Computed band gaps of crystals of two elements

We compute the band gaps of 8 crystals of two elements with PBE+rVV10L, using VASP 6.6.1, and collect the results in the table. The crystal structures stem from an earlier PBEsol relaxation. The column for mean atomic mass follows directly from each formula and involves no calculation of the crystal.

```
crystal   structure  mean atomic mass (u)  band gap (eV)
SiO2           Pbcn                  20.0           5.61
SiO2         I4/mmm                  20.0           5.24
ZrO2       P4_2/nmc                  41.1           4.07
TiO2           Pbcn                  26.6           2.66
Ta2O5          Cmmm                  63.1           2.18
MoO2       P4_2/mnm                  42.6           0.00
VO2          rutile                  27.6           0.00
Mn3Ge    Cu3Au type                  59.4           0.00
```

A larger band gap tends to go with a lower mean atomic mass in this set. Ta2O5 and MoO2 run against this tendency: Ta2O5 has the larger band gap of the two (2.18 eV against 0.00 eV), yet its mean atomic mass, 63.1 u, is higher than that of MoO2, 42.6 u.